For 9 crystals that contain arsenic, the table gives density and formation energy as calculated with PBE in VASP 6.6.1. The column of mean atomic mass follows from the formula alone.

```
crystal,structure,mean atomic mass (u),density (g/cm³),formation energy (eV/atom)
Al4GaAsP4,Cm,38,2.9,-0.56
AlGa5AsN5,Cm,43,5.4,-0.37
GaAlAs2,C222,62,4.3,-0.42
Al6Sb4AsP,C222,63,3.8,-0.25
AlIn3AsP3,R3m,67,4.4,-0.31
GaInAsP,Pmn2_1,73,4.8,-0.29
CuAsSe2,R3m,74,5.0,-0.03
In4As2PN,P1,82,5.5,-0.04
Y2Pt2SbAs,R3m,127,9.1,-1.17
```

As a rule, a higher density goes with a higher mean atomic mass in this table. Against the trend, the mean atomic mass of AlGa5AsN5 (43 u) is lower than that of AlIn3AsP3 (67 u), even though the density of AlGa5AsN5 is higher, 5.4 g/cm³ against 4.4 g/cm³. Density equals mean atomic mass divided by volume per atom. The atoms of AlIn3AsP3 are heavier, but each takes up 25.6 Å³ against 13.3 Å³ in AlGa5AsN5, which makes AlIn3AsP3 the less dense of the two. AlGa5AsN5 and In4As2PN have nearly the same density, 5.4 g/cm³ and 5.5 g/cm³, yet clearly different values of mean atomic mass: 43 u and 82 u.

Compared with measurement, PBE usually overestimates volumes slightly and therefore underestimates densities slightly.